We calculated the effective electron mass, volume per atom, minimum optical phonon frequency and maximum zone-centre phonon frequency without LO shift of 13 crystals that contain sodium with PBEsol, using SIESTA, and collect the values below.

| crystal | structure | electron mass (mₑ) | volume per atom (Å³) | min. optical phonon at Γ (cm⁻¹) | max. phonon at Γ, no LO shift (cm⁻¹) |
|---|---|---|---|---|---|
| Na4LiH5 | I4/mmm | 0.55 | 12.8 | −157.84 | 1098 |
| Na2PdF6 | Fm-3m | 1.41 | 13.1 | −108.27 | 633 |
| Na2SeO | P31m | 0.37 | 19.2 | −65.25 | 573 |
| Na2AgSbBr6 | Fm-3m | 0.26 | 33.3 | −59.40 | 189 |
| KNaGeF6 | F-43m | 0.72 | 15.2 | 27.02 | 590 |
| Na2O | Pn-3m | 0.23 | 20.7 | 30.29 | 439 |
| K2Na3Cl5 | I4/mmm | 0.42 | 25.9 | 37.09 | 238 |
| Na2YSe2F | Cmmm | 0.35 | 23.7 | 49.39 | 386 |
| NaAsPI | P4mm | 0.27 | 29.3 | 54.97 | 497 |
| KNaTe | P4/nmm | 0.22 | 34.2 | 58.38 | 192 |
| NaGaS2 | I4/mcm | 0.42 | 19.5 | 75.64 | 386 |
| Na2WO4 | spinel | 0.52 | 13.5 | 89.15 | 930 |
| NaHF2 | R-3m | 0.62 | 12.1 | 158.27 | 1816 |

The effective electron mass spans from 0.22 mₑ for KNaTe to 1.41 mₑ for Na2PdF6. In most pairs of crystals, the one with the larger volume per atom has the smaller effective electron mass.

An exception appears between Na2PdF6 (volume per atom 13.1 Å³, effective electron mass 1.41 mₑ) and NaHF2 (volume per atom 12.1 Å³, effective electron mass 0.62 mₑ). The volume per atom is larger for Na2PdF6, but its effective electron mass is larger. The 4 crystals that contain fluorine have a mean effective electron mass of 0.77 mₑ, the others one of 0.36 mₑ.

A negative value in the phonon table marks an imaginary frequency. The structure with that frequency is not stable in this form.